The table lists the volume per atom and density of 13 crystals that contain phosphorus, calculated with GFN1-xTB in tblite. The column for mean atomic mass is taken from the formula of each crystal rather than calculated.

```json
[
  {"crystal": "Al3GaP4", "structure": "Cc", "volume per atom (Å³)": 21.7, "mean atomic mass (u)": 34.32, "density (g/cm³)": 2.6},
  {"crystal": "Al3InP4", "structure": "R3m", "volume per atom (Å³)": 22.7, "mean atomic mass (u)": 39.96, "density (g/cm³)": 2.9},
  {"crystal": "Al5As2P3", "structure": "I-4m2", "volume per atom (Å³)": 21.5, "mean atomic mass (u)": 37.77, "density (g/cm³)": 2.9},
  {"crystal": "Al3InP4", "structure": "I-42m", "volume per atom (Å³)": 22.6, "mean atomic mass (u)": 39.96, "density (g/cm³)": 2.9},
  {"crystal": "Al2Ga2AsP3", "structure": "Pm", "volume per atom (Å³)": 22.1, "mean atomic mass (u)": 45.16, "density (g/cm³)": 3.4},
  {"crystal": "Al2InAsP2", "structure": "I-4m2", "volume per atom (Å³)": 22.9, "mean atomic mass (u)": 50.94, "density (g/cm³)": 3.7},
  {"crystal": "AlGaIn2P4", "structure": "Cm", "volume per atom (Å³)": 23.9, "mean atomic mass (u)": 56.28, "density (g/cm³)": 3.9},
  {"crystal": "AlIn2P3", "structure": "I-4m2", "volume per atom (Å³)": 24.6, "mean atomic mass (u)": 58.26, "density (g/cm³)": 3.9},
  {"crystal": "Al2Ga2As3P", "structure": "Cm", "volume per atom (Å³)": 22.5, "mean atomic mass (u)": 56.14, "density (g/cm³)": 4.1},
  {"crystal": "Ga3As2P", "structure": "Cm", "volume per atom (Å³)": 23.4, "mean atomic mass (u)": 65.00, "density (g/cm³)": 4.6},
  {"crystal": "Ga3In3As2P4", "structure": "Cm", "volume per atom (Å³)": 24.3, "mean atomic mass (u)": 68.95, "density (g/cm³)": 4.7},
  {"crystal": "GaIn4As3P2", "structure": "R3m", "volume per atom (Å³)": 26.3, "mean atomic mass (u)": 81.57, "density (g/cm³)": 5.2},
  {"crystal": "In5As3P2", "structure": "Imm2", "volume per atom (Å³)": 27.4, "mean atomic mass (u)": 86.08, "density (g/cm³)": 5.2}
]
```

Across the table the volume per atom ranges from 21.5 Å³ for Al5As2P3 to 27.4 Å³ for In5As3P2. Crystals with a higher mean atomic mass mostly have a larger volume per atom as well. Al2Ga2As3P and Al3InP4 (R3m) break the pattern. Al2Ga2As3P has the higher mean atomic mass, 56.14 u to 39.96 u, but its volume per atom is smaller, 22.5 Å³ to 22.7 Å³.

Not every crystal listed here is known to be possible to make, and some exist only as calculations.